The density of states near the Fermi level and change in volume per atom of 7 point defects in crystals that contain nitrogen were calculated with PBEsol in Quantum ESPRESSO 7.5, and the results are collected in the following table.

```
crystal  crystal structure                                                            defect  DOS within 0.4 eV of the Fermi level (states/eV per atom)  change in volume (%)
ScN                 I4/mmm  O-doped, −1% biaxial strain in the (001) plane, cell of 32 atoms                                                       0.07                -0.177
NbN              NiAs type                                                          12.5% Ta                                                       0.20                -0.001
Zr2CN                 R-3m                                        Hf-doped, cell of 28 atoms                                                       0.25                -0.258
HfN            zinc blende                                         O-doped, cell of 32 atoms                                                       0.34                -0.024
MoN               P6_3/mmc                                                             25% W                                                       0.38                 0.526
WMoN2               Pmn2_1                                                           12.5% O                                                       0.45                 0.629
W4MoN5               P-6m2                                         O-doped, cell of 40 atoms                                                       0.51                 0.814
```

Broadly speaking, the crystals with a higher density of states near the Fermi level are also those with a larger change in volume per atom, though the link is a tendency rather than a rule. A case that runs against it is Hf-doped Zr2CN, whose density of states near the Fermi level of 0.25 states/eV per atom exceeds the 0.07 states/eV per atom of O-doped ScN, while its change in volume per atom of -0.258 % is smaller than the value for O-doped ScN, -0.177 %. Taking the 3 crystals that contain molybdenum as one group, we find a mean change in volume per atom of 0.656 %, and for all other crystals -0.115 %.